This table holds calculated Fermi velocity and elastic constant C12 for 7 crystals that contain antimony. The method is PBEsol, and the program is VASP 6.6.1.

| crystal | mean Fermi velocity (×10⁵ m/s) | C12 (GPa) |
|---|---|---|
| Al2SbAs (P-4m2) | 9.35 | 26.17 |
| InNiSb2 (P-4m2) | 5.19 | 58.77 |
| ScAlSb2 (P4/mmm) | 5.57 | 73.05 |
| MoSb (WC type) | 5.31 | 93.67 |
| CuPdSb2 (P-3m1) | 7.75 | 97.10 |
| CoSb (NiAs type) | 5.05 | 120.39 |
| MnNi2Sb (Heusler) | 4.57 | 161.94 |

The Fermi velocity is highest for Al2SbAs, at 9.35 ×10⁵ m/s, and lowest for MnNi2Sb, at 4.57 ×10⁵ m/s. The Fermi velocity is mostly lower where the elastic constant C12 is higher. Compare CuPdSb2 with InNiSb2. With 97.10 GPa, CuPdSb2 has the higher elastic constant C12 (against 58.77 GPa), yet its Fermi velocity of 7.75 ×10⁵ m/s is higher than the 5.19 ×10⁵ m/s of InNiSb2.